The 14 crystals with the Heusler structure that contain silicon in this table are compared by elastic constant C12, lattice parameter a and elastic constant C44. The calculations used PET-OMat-S and were run in UPET.

| crystal | C12 (GPa) | a (Å) | C44 (GPa) |
|---|---|---|---|
| MnNi2Si | 194.82 | 5.68 | 92 |
| MnFe2Si | 215.34 | 5.58 | 167 |
| Mn2MoSi | 188.26 | 5.78 | 99 |
| Mn2ReSi | 235.04 | 5.76 | 114 |
| VFe2Si | 249.23 | 5.63 | 109 |
| HfV2Si | 138.28 | 6.18 | 78 |
| MnCo2Si | 173.33 | 5.63 | 143 |
| V2FeSi | 230.69 | 5.84 | 76 |
| MnRh2Si | 200.90 | 5.98 | 76 |
| CrCo2Si | 193.63 | 5.64 | 141 |
| ZnNi2Si | 159.03 | 5.69 | 75 |
| LiNi2Si | 139.96 | 5.53 | 112 |
| VCo2Si | 228.49 | 5.67 | 121 |
| FeCo2Si | 167.70 | 5.62 | 119 |

There is a general tendency for the lattice parameter a to be smaller where the elastic constant C44 is higher. Compare CrCo2Si (elastic constant C44 141 GPa, lattice parameter a 5.64 Å) with LiNi2Si (elastic constant C44 112 GPa, lattice parameter a 5.53 Å). The elastic constant C44 is higher for CrCo2Si, but the lattice parameter a is larger, contrary to the tendency. Of the crystals listed, MnFe2Si has the highest elastic constant C44, 167 GPa, and ZnNi2Si has the lowest, 75 GPa.